Table of maximum atomic spin moment and work function for single layers

The table below lists the maximum atomic spin moment and work function of 8 single layers, which I calculated with PBE in SIESTA. All calculations used structures that had previously been relaxed with PBEsol.

```
crystal   max. spin moment of an atom (μB)  work function (eV)
VPd5Br2                                1.2               4.635
CoPd5Br2                               2.3               4.805
NiPd5Br2                               1.2               4.840
CrTe2                                  2.9               5.080
VClO                                   1.9               5.091
Zr3VS8                                 1.1               5.738
Hf3VS8                                 1.1               5.763
CrRuCl6                                2.8               5.812
```

The work function and the maximum atomic spin moment do not appear to be related in any clear way here. Although their work functions are almost equal, at 4.805 eV for CoPd5Br2 and 4.840 eV for NiPd5Br2, the maximum atomic spin moment differs clearly: 2.3 μB against 1.2 μB.